This data set lists the distance to the site's neighbours and change in volume per atom of 11 point defects in crystals that contain carbon. All values were calculated with PBE in Quantum ESPRESSO 7.5.

| crystal | crystal structure | defect | mean distance to neighbours (Å) | change in volume (%) |
|---|---|---|---|---|
| Ge5C | P-62m | 25% As | 2.0277 | 6.9 |
| TiSiC2 | R3m | Bi-doped, cell of 28 atoms | 2.2474 | 2.8 |
| TaVC2 | R-3m | 25% Mo | 2.1755 | 1.7 |
| SiC | R3m | 4.76% B | 1.9509 | 1.1 |
| Si2PbC3 | Imm2 | Ge-doped, cell of 30 atoms | 2.0021 | 1.0 |
| Hf4C3N | R-3m | B-doped, cell of 32 atoms | 2.3383 | 0.6 |
| Na5C3N6 | Im-3m | O-doped, cell of 28 atoms | 1.2652 | 0.6 |
| Si4Ge3C | P-43m | As-doped, cell of 32 atoms | 2.4277 | 0.0 |
| MgZrCu2C2 | P4/mmm | 12.5% N | 1.9012 | -0.8 |
| Zr2CN | R-3m | 25% Hf | 2.3025 | -0.9 |
| Hf8C5 | R-3m | 12.5% Ta | 2.1765 | -1.9 |

Sorting by distance to the site's neighbours does not bring the values of change in volume per atom into any recognisable order.